## Table of estimated Vickers hardnesses for crystals that contain indium

Below are 9 crystals that contain indium. We calculated their estimated Vickers hardnesses with PET-OMat-S, using UPET 0.3.1. The mean atomic mass is taken from the formula. It is not a result of the calculations.

| crystal | mean atomic mass (u) | estimated Vickers hardness (GPa) |
|---|---|---|
| AlGa2InSb4 (P-4m2) | 96.0 | 3.64 |
| Al2GaInSb4 (Pm) | 90.7 | 3.66 |
| In3P2N (P3m1) | 70.1 | 4.82 |
| Al5InAs3P3 (Cm) | 47.3 | 6.02 |
| Ga5In3N8 (P3m1) | 50.3 | 12.04 |
| AlIn2AsP2 (I-4m2) | 65.6 | 4.97 |
| AlGaInAs3 (Imm2) | 72.7 | 4.92 |
| In5Sb4As (R3m) | 113.6 | 2.62 |
| Ga4In3Sb7 (R3m) | 105.4 | 3.23 |

Compare the mean atomic mass and estimated Vickers hardness columns. Mostly, where the mean atomic mass is higher, the estimated Vickers hardness is lower. Take Ga5In3N8 and Al5InAs3P3. The mean atomic mass of Ga5In3N8 is higher (50.3 u vs. 47.3 u), but its estimated Vickers hardness is higher (12.04 GPa vs. 6.02 GPa). This goes against the trend.

The mean estimated Vickers hardness is 3.29 GPa for the 4 crystals that contain antimony. It is 6.55 GPa for the remaining crystals. Of all crystals in the table, Ga5In3N8 has the highest estimated Vickers hardness (12.04 GPa). In5Sb4As has the lowest estimated Vickers hardness (2.62 GPa).